The table lists mean nearest-neighbour distance, lattice thermal conductivity at 300 K, formation energy and density for 8 crystals of space group Imm2, all calculated with PET-OMat-S in UPET 0.3.1.

```
crystal     mean nearest-neighbour distance (Å)  lattice thermal conductivity at 300 K (W/(m K))  formation energy (eV/atom)  density (g/cm³)
AlIn2N3                                  1.9988                                            59.38                       -0.42              5.9
MgHg2S3                                  2.5113                                             1.35                       -0.55              5.6
Ga2InSb3                                 2.7189                                            10.42                       -0.12              5.3
Cd3TeSeS                                 2.6748                                             4.23                       -0.56              5.2
AlGa2Sb2As                               2.5630                                            20.51                       -0.21              4.8
Ga2Se2S                                  2.3293                                             7.45                       -0.61              4.3
P3N5                                     1.6754                                            71.35                       -0.27              3.5
Al3AsPN                                  2.1983                                            21.46                       -0.59              3.2
```

On the whole, crystals with a larger mean nearest-neighbour distance have a lower lattice thermal conductivity at 300 K, though not without exception. Against the trend, Ga2InSb3 has a lattice thermal conductivity at 300 K of 10.42 W/(m K), higher than the 1.35 W/(m K) of MgHg2S3, even though its mean nearest-neighbour distance of 2.7189 Å is larger than the 2.5113 Å of MgHg2S3. The same happens with AlGa2Sb2As against Ga2Se2S. AlGa2Sb2As shows the larger mean nearest-neighbour distance, 2.5630 Å to 2.3293 Å, while its lattice thermal conductivity at 300 K of 20.51 W/(m K) is higher than the 7.45 W/(m K) of Ga2Se2S. The highest lattice thermal conductivity at 300 K in the table is that of P3N5 (71.35 W/(m K)), the lowest that of MgHg2S3 (1.35 W/(m K)). Split by whether they contain nitrogen: 3 crystals do, with a mean lattice thermal conductivity at 300 K of 50.73 W/(m K), and the rest average 8.79 W/(m K).